# Results: band gap and electron affinity of films with (11-20) faces

This page collects the band gap and electron affinity of 6 films with (11-20) faces, as calculated with WC in PySCF. Before these calculations, all structures had been relaxed using r2SCAN.

```
crystal          crystal structure   film  band gap (eV)  electron affinity (eV)
Al2SbAs(11-20)                 R3m  8.4 Å          0.895                     4.1
AlTlAsP(11-20)                P3m1  8.2 Å          0.997                     4.1
CdHgTeSe(11-20)               P3m1  9.1 Å          1.093                     4.3
AlBSb2(11-20)                  R3m  4.0 Å          1.095                     4.1
Cd2TeS(11-20)                  R3m  6.5 Å          1.547                     3.9
Al2InAs3(11-20)               P3m1  4.1 Å          1.851                     3.6
```

Broadly speaking, crystals whose electron affinity is larger mostly have a smaller band gap. One exception is CdHgTeSe(11-20) against Al2SbAs(11-20): CdHgTeSe(11-20) has the larger electron affinity (4.3 eV against 4.1 eV), yet its band gap is larger, at 1.093 eV compared with 0.895 eV. The band gap is largest for Al2InAs3(11-20) and smallest for Al2SbAs(11-20), at 1.851 eV and 0.895 eV respectively.